**Volume per atom and minimum direct gap of crystals of three elements**

The table lists the volume per atom and minimum direct gap of 12 crystals of three elements, calculated with r2SCAN in VASP 6.6.1.

| crystal | volume per atom (Å³) | minimum direct gap (eV) |
|---|---|---|
| In2Sn3O6 (I4/mmm) | 15.6 | 0.40 |
| Al7Sb3P4 (R3m) | 24.1 | 0.81 |
| B2BiAs (P-4m2) | 16.9 | 0.87 |
| AlCuF4 (P-43m) | 13.5 | 0.95 |
| Sc3InN4 (R-3m) | 11.8 | 2.03 |
| SiPb2Se4 (P2_1/c) | 29.9 | 2.14 |
| Al5AsP4 (Cm) | 20.9 | 2.15 |
| ZrMnO3 (R-3) | 12.2 | 2.97 |
| AlInO3 (R-3) | 10.5 | 3.54 |
| Zr2Hf3O10 (I4/mmm) | 10.8 | 4.05 |
| BAsO4 (P3_121) | 10.4 | 5.13 |
| Lu2Si2O7 (Fd-3m) | 9.8 | 5.86 |

- Of all entries, Lu2Si2O7 has the largest minimum direct gap (5.86 eV) and In2Sn3O6 the smallest minimum direct gap (0.40 eV).
- The volume per atom tends to fall as the minimum direct gap rises across the table.
- SiPb2Se4 and In2Sn3O6 are one exception to this tendency: SiPb2Se4 has the larger minimum direct gap (2.14 eV against 0.40 eV), yet its volume per atom is larger (29.9 Å³ against 15.6 Å³).
- A similar minimum direct gap does not imply a similar volume per atom: SiPb2Se4 and Al5AsP4 have minimum direct gaps of 2.14 eV and 2.15 eV but volumes per atom of 29.9 Å³ and 20.9 Å³.